**Computed electron affinity and band gap of films with (10-10) faces that contain germanium**

The table below lists electron affinity and band gap for 7 films with (10-10) faces that contain germanium. These are calculated values, obtained with PBEsol using VASP.

| crystal | crystal structure | film | electron affinity (eV) | band gap (eV) |
|---|---|---|---|---|
| SiGe(10-10) | wurtzite | 13.5 Å, H-capped | 3.674 | 0.609 |
| GeSn(10-10) | wurtzite | 7.5 Å, H-capped | 3.724 | 0.771 |
| SiGe3(10-10) | P6_3mc | 13.7 Å, H-capped | 3.744 | 0.563 |
| Ge(10-10) | P6_3/mmc | 17.3 Å, H-capped | 3.822 | 0.313 |
| Ge3Sn(10-10) | P-3m1 | 7.2 Å, H-capped | 3.822 | 0.591 |
| SiGe2Sn(10-10) | P6_3mc | 10.7 Å, H-capped | 3.969 | 0.381 |
| SiGe5C6(10-10) | P31m | 14.3 Å | 4.231 | 0.293 |

Of all the entries, SiGe5C6(10-10) comes out with the largest electron affinity (4.231 eV) and SiGe(10-10) with the smallest (3.674 eV). In most cases, a crystal whose electron affinity is larger has a band gap that is smaller. The trend does not hold everywhere. GeSn(10-10) has a larger electron affinity than SiGe(10-10) (3.724 eV vs. 3.674 eV), and still its band gap (0.771 eV) is larger than that of SiGe(10-10) (0.609 eV). With electron affinities of 3.724 eV and 3.744 eV, GeSn(10-10) and SiGe3(10-10) are very close in electron affinity. Their band gaps, 0.771 eV and 0.563 eV, are not.